# Results for crystals that contain antimony: density and volume per atom

For 7 crystals that contain antimony, the density and volume per atom come from calculations with PBE in the unnamed plane-wave code. The table collects them. The formula alone gives the mean atomic mass. No calculation was needed for it.

| crystal | structure | density (g/cm³) | volume per atom (Å³) | mean atomic mass (u) |
|---|---|---|---|---|
| W2Sb | Pnnm | 15.19 | 17.83 | 163.15 |
| WSb | P2_13 | 13.37 | 18.98 | 152.80 |
| GeSb2 | I4/mmm | 6.70 | 26.11 | 105.38 |
| Ge2Sb3 | P-3m1 | 6.29 | 26.97 | 102.11 |
| Na2Sb3 | P-3m1 | 4.82 | 28.34 | 82.25 |
| AlGa3Sb4 | P3m1 | 5.00 | 30.02 | 90.40 |
| Na2Sb | I4_1md | 2.59 | 35.84 | 55.91 |

The largest volume per atom belongs to Na2Sb, at 35.84 Å³. The smallest belongs to W2Sb, at 17.83 Å³. Crystals with a higher density mostly have a smaller volume per atom. AlGa3Sb4 and Na2Sb3 break the tendency. With 5.00 g/cm³, AlGa3Sb4 has a higher density than Na2Sb3, which has 4.82 g/cm³. Yet the volume per atom of AlGa3Sb4, 30.02 Å³, is larger than that of Na2Sb3, 28.34 Å³. AlGa3Sb4 has more volume per atom than Na2Sb3, yet a higher density. Its atoms are heavier on average (90.40 u against 82.25 u). That accounts for the higher density.